Results for films with (11-20) faces: band gap and surface energy

This table collects calculated band gap and surface energy for 12 films with (11-20) faces. The calculations used LDA and were carried out in VASP 6.6.1.

| crystal | crystal structure | film | band gap (eV) | surface energy (J/m²) |
|---|---|---|---|---|
| ZrTiN2(11-20) | R-3m | 9.3 Å | 0.0 | 3.0 |
| YSc2AlN4(11-20) | R3m | 4.7 Å | 1.1 | 2.7 |
| WMoN2(11-20) | P3m1 | 5.8 Å | 0.0 | 1.7 |
| LiNbO3(11-20) | R3c | 7.6 Å | 2.6 | 1.5 |
| NaNbSeS(11-20) | P-6m2 | 3.4 Å | 0.0 | 1.1 |
| AlGa4As3P2(11-20) | R3m | 5.9 Å | 0.2 | 0.9 |
| Li5InTl(11-20) | R3m | 11.4 Å | 0.0 | 0.8 |
| AlGaSbAs(11-20) | P3m1 | 6.2 Å | 0.4 | 0.7 |
| AlGa2Sb3(11-20) | P3m1 | 8.6 Å | 0.5 | 0.7 |
| Al2InSb3(11-20) | P3m1 | 6.6 Å | 0.0 | 0.6 |
| BaCa2Sb2(11-20) | P-3m1 | 5.1 Å | 1.3 | 0.6 |
| GePb(11-20) | R-3m | 6.9 Å | 0.0 | 0.4 |

ZrTiN2(11-20) shows the highest surface energy in the table (3.0 J/m²). The lowest surface energy belongs to GePb(11-20) (0.4 J/m²). The surface energy and the band gap show no clear relation in this table. Splitting the table, the 3 crystals that contain nitrogen give a mean surface energy of 2.5 J/m² and the others a mean of 0.8 J/m².